Listed below are the mean nearest-neighbour distance and density of 8 crystals of space group Cmm2, as calculated with PBEsol in VASP.

| crystal | mean nearest-neighbour distance (Å) | density (g/cm³) |
|---|---|---|
| Mg2ZnCdSe2S2 | 2.4264 | 3.9 |
| TaCu3Se2S2 | 2.3432 | 5.9 |
| NbCu3Se2S2 | 2.3408 | 5.0 |
| HfSiGe2O8 | 1.8529 | 6.8 |
| VCu3Se2S2 | 2.2591 | 4.8 |
| Ga2In2SbP3 | 2.4657 | 4.9 |
| YScSi3N4O3 | 1.7751 | 4.0 |
| Al5Ni3Cu4 | 2.3828 | 6.1 |

The highest density in the table is found for HfSiGe2O8 (6.8 g/cm³), and the lowest density for Mg2ZnCdSe2S2 (3.9 g/cm³). No clear relation between density and mean nearest-neighbour distance is apparent in this table. In the sequence VCu3Se2S2 4.8 g/cm³, NbCu3Se2S2 5.0 g/cm³, TaCu3Se2S2 5.9 g/cm³, only one element changes, moving down its group, and the density increases throughout.